For 15 crystals of space group R3m that contain copper, the densities given here come from SevenNet-0 calculations run in SevenNet 0.13.0. Unlike the other columns, the mean atomic mass follows directly from the formula.

| crystal | mean atomic mass (u) | density (g/cm³) |
|---|---|---|
| Al4InCuS8 | 38.8 | 3.42 |
| CuScO2 | 35.1 | 4.38 |
| CuSbS2 | 62.4 | 4.46 |
| AlCuO2 | 30.6 | 4.50 |
| Mg2Cu2CO | 34.0 | 4.77 |
| CuSbSe2 | 85.8 | 5.26 |
| ZnCuSe2 | 71.7 | 5.32 |
| Zn3Cu2O5 | 40.3 | 5.52 |
| InCuO2 | 52.6 | 6.16 |
| ZnCuIN | 67.5 | 6.17 |
| CuSbSeO | 70.1 | 6.20 |
| CuBiSe2 | 107.6 | 6.38 |
| Ti4CrFe2Cu | 52.3 | 6.46 |
| In7Cu4Sb | 98.3 | 7.34 |
| In2Cu | 97.7 | 7.64 |

The densities span 3.42 g/cm³ (Al4InCuS8) to 7.64 g/cm³ (In2Cu). Crystals with a higher mean atomic mass mostly have a higher density as well, though not without exception.

Compare CuSbSe2 with Ti4CrFe2Cu: the mean atomic mass is 85.8 u against 52.3 u, while the density is 5.26 g/cm³ against 6.46 g/cm³, so the density of CuSbSe2 is lower despite its higher mean atomic mass. Despite heavier atoms, CuSbSe2 has the lower density. The reason is the volume per atom: 27.07 Å³ for CuSbSe2 against 13.45 Å³ for Ti4CrFe2Cu. Density is the mean atomic mass divided by that volume. Some of these crystals exist only on paper. Calculations of this kind leave open whether they can be made.